Crystals of three elements: Debye temperature, shear modulus and elastic constant C11

For 12 crystals of three elements, the Debye temperature, shear modulus and elastic constant C11 are given in the following table. The values were obtained from calculations with PBEsol in VASP. The column of mean atomic mass was not produced by the calculations. It is simply worked out from the formula.

<table>
<tr><th>crystal</th><th>mean atomic mass (u)</th><th>elastic Debye temperature (K)</th><th>shear modulus (GPa)</th><th>C11 (GPa)</th></tr>
<tr><td>Hf3PbB (Pm-3m)</td><td>151</td><td>291</td><td>72.5</td><td>264.31</td></tr>
<tr><td>HgZnTe2 (P3m1)</td><td>130</td><td>167</td><td>17.2</td><td>66.67</td></tr>
<tr><td>Cd4Te3Se (P4/mmm)</td><td>114</td><td>204</td><td>23.9</td><td>89.97</td></tr>
<tr><td>In6As5N (P31m)</td><td>90</td><td>243</td><td>26.9</td><td>101.48</td></tr>
<tr><td>GaB2Sb3 (P3m1)</td><td>76</td><td>328</td><td>44.8</td><td>136.25</td></tr>
<tr><td>SrSbH (R3m)</td><td>70</td><td>205</td><td>15.2</td><td>53.50</td></tr>
<tr><td>Ge2SeS (P4/mmm)</td><td>64</td><td>375</td><td>50.2</td><td>134.23</td></tr>
<tr><td>SrIn2H2 (P-3m1)</td><td>64</td><td>282</td><td>29.2</td><td>101.92</td></tr>
<tr><td>TaSi2C3 (I-4m2)</td><td>46</td><td>519</td><td>80.7</td><td>395.15</td></tr>
<tr><td>CoCuO2 (R-3m)</td><td>39</td><td>513</td><td>70.7</td><td>290.90</td></tr>
<tr><td>MgTiS3 (R-3)</td><td>34</td><td>426</td><td>34.5</td><td>130.37</td></tr>
<tr><td>AlGaO3 (cubic perovskite)</td><td>29</td><td>597</td><td>72.3</td><td>294.38</td></tr>
</table>

The shear modulus ranges from 15.2 GPa for SrSbH to 80.7 GPa for TaSi2C3. A higher shear modulus mostly goes with a higher elastic constant C11 in this table, but not in every case. The trend does not hold everywhere. Compared with CoCuO2, Hf3PbB has a higher shear modulus (72.5 GPa against 70.7 GPa), but its elastic constant C11 is lower (264.31 GPa against 290.90 GPa).